**Computed electron affinity, band gap and ionisation energy for a set of single layers**

This table lists 18 single layers together with their electron affinity, band gap and ionisation energy, each computed with LDA as implemented in GPAW 26.7.0. The calculations employ structures relaxed in advance with PBEsol.

| crystal | electron affinity (eV) | band gap (eV) | ionisation energy (eV) |
|---|---|---|---|
| CdGeBr6 | 5.4 | 1.41 | 6.8 |
| KBiCl4 | 5.0 | 2.57 | 7.6 |
| Pb3SO6 | 3.5 | 2.63 | 6.1 |
| MoTe2 | 3.9 | 1.15 | 5.1 |
| PtSnSe4 | 4.9 | 0.74 | 5.6 |
| WS2 | 4.0 | 1.93 | 5.9 |
| MoS2 | 4.4 | 1.81 | 6.2 |
| As4SeS5 | 3.7 | 1.91 | 5.6 |
| HfSn2Se6 | 5.8 | 0.21 | 6.0 |
| ZrSeS | 5.5 | 0.45 | 5.9 |
| ZrHfSe4 | 5.4 | 0.31 | 5.7 |
| MgCdCl4 | 4.0 | 4.23 | 8.2 |
| Ba3SO6 | 1.7 | 2.96 | 4.7 |
| Al4P3N | 4.2 | 1.14 | 5.3 |
| BiSb3S6 | 5.5 | 0.62 | 6.1 |
| Sb2SeS2 | 4.6 | 0.77 | 5.4 |
| CdGeCl6 | 5.1 | 2.51 | 7.6 |
| PtSnS4 | 5.1 | 1.13 | 6.2 |

In broad terms, the band gap tends to be smaller where the electron affinity is larger. Comparing KBiCl4 with MoTe2 illustrates a departure from the trend. With an electron affinity of 5.0 eV against 3.9 eV, KBiCl4 might be expected to follow the pattern, yet its band gap of 2.57 eV is larger than the 1.15 eV found for MoTe2. Averaged over the 3 crystals that contain chlorine, the band gap is 3.10 eV. For the other crystals the mean is 1.28 eV. MgCdCl4 shows the largest band gap of the set (4.23 eV). At the other end lies HfSn2Se6, with 0.21 eV.